### Mean nearest-neighbour distance, minimum direct gap, formation energy and density of crystals of space group P3m1, calculated values

Calculations with SCAN+rVV10 in VASP supply the mean nearest-neighbour distance, minimum direct gap, formation energy and density of the 10 crystals of space group P3m1 shown below.

| crystal | mean nearest-neighbour distance (Å) | minimum direct gap (eV) | formation energy (eV/atom) | density (g/cm³) |
|---|---|---|---|---|
| HgPtS2 | 2.62 | 1.36 | −0.4064 | 8.3 |
| AlGaInP3 | 2.38 | 1.46 | −0.4706 | 3.9 |
| Al2GaInP4 | 2.38 | 1.52 | −0.5291 | 3.5 |
| AlGeP | 2.37 | 1.35 | −0.4281 | 3.4 |
| HfCdN2 | 2.17 | 1.42 | −1.0391 | 9.9 |
| AlGaBP3 | 2.16 | 1.38 | −0.3216 | 3.2 |
| MgHfN2 | 2.06 | 3.67 | −1.6840 | 7.9 |
| AlGaIn4N6 | 2.03 | 0.54 | −0.3953 | 6.4 |
| HfZnN2 | 2.02 | 2.98 | −1.2572 | 9.5 |
| Al2GaInN4 | 1.93 | 1.44 | −0.9847 | 5.2 |

Crystals with a higher formation energy tend, on the whole, to have a smaller minimum direct gap. The tendency does not hold for AlGaInP3 and HfCdN2. With a formation energy of −0.4706 eV/atom, AlGaInP3 lies above HfCdN2 at −1.0391 eV/atom, yet the minimum direct gap of AlGaInP3 is larger, with 1.46 eV against 1.42 eV.

At the upper end of the range in minimum direct gap stands MgHfN2, with 3.67 eV. At the lower end stands AlGaIn4N6, with 0.54 eV. The 3 crystals that contain hafnium have a mean minimum direct gap of 2.69 eV, while the remaining crystals have a mean of 1.29 eV.